The minimum direct gaps of crystals that contain nitrogen

For 16 crystals that contain nitrogen, we calculated the minimum direct gaps with mBJ, using VASP, and gathered the results in the table. The structures themselves were not relaxed in these calculations. That step had been done earlier with PBE. Mean atomic masses need no calculations of this kind, since the formula fixes them.

\begin{tabular}{lrr}
\hline
crystal & mean atomic mass (u) & minimum direct gap (eV) \\
\hline
YInN2 (R-3m) & 57.94 & 2.8 \\
GaIn5N6 (Pm) & 60.66 & 0.7 \\
Sr2TaInN4 (C2/m) & 65.88 & 1.8 \\
Sc2InN3 (Immm) & 41.13 & 2.6 \\
ZrSiN2O (Cc) & 32.66 & 4.2 \\
InAlN2 (R3m) & 42.45 & 1.3 \\
YSc2InN4 (I-4m2) & 43.71 & 1.8 \\
Ge2SiN4 (Cc) & 32.77 & 3.6 \\
Al5GaN6 (P3m1) & 24.06 & 4.3 \\
Ga6PN5 (Cm) & 43.28 & 0.7 \\
HfSi2N4 (I-42d) & 41.53 & 4.1 \\
Sc7InN8 (P2/m) & 33.85 & 1.4 \\
AlB5N6 (R3) & 13.76 & 7.2 \\
TiGe2N4 (R3m) & 35.59 & 2.3 \\
AlIn5N6 (R3) & 57.09 & 1.2 \\
YAl2N3 (Immm) & 30.82 & 2.8 \\
\hline
\end{tabular}

Look down the table and a trend appears: crystals whose minimum direct gap is larger usually have a mean atomic mass that is lower. Not every crystal fits. YInN2 has a minimum direct gap of 2.8 eV and Sc7InN8 one of 1.4 eV, so the minimum direct gap of YInN2 is larger. Yet the mean atomic mass of YInN2 is higher: 57.94 u against 33.85 u. Sr2TaInN4 and Ga6PN5 break the pattern too: Sr2TaInN4 has the larger minimum direct gap (1.8 eV against 0.7 eV), yet its mean atomic mass is higher than that of Ga6PN5 (65.88 u against 43.28 u). On average, the minimum direct gap is 1.7 eV for the 8 crystals that contain indium and 3.6 eV for the others.